## Comparing formation energies in crystals of space group I4/mmm that contain silver

The table below collects the formation energies for 9 crystals of space group I4/mmm that contain silver, computed with r2SCAN in VASP 6.6.1. Keep in mind that the mean atomic mass is not an output of the calculations, because the formula fixes it.

```
crystal   formation energy (eV/atom)  mean atomic mass (u)
BaAg2Ge2                       -0.36                   100
TlAg2Se2                       -0.19                   116
Li3Ag                          -0.12                    32
KAg2BN2                        -0.02                    49
Al4Ag3                         -0.02                    62
In4Ag3                          0.01                   112
AgTeSe2                         0.01                    98
In2Cd5Ag                        0.03                   112
Cu5Ag3                          0.12                    80
```

Knowing the mean atomic mass of one of these crystals wouldn't let us guess its formation energy with any confidence. Of all the crystals here, Cu5Ag3 gives the highest formation energy, 0.12 eV/atom, and BaAg2Ge2 the lowest formation energy, -0.36 eV/atom.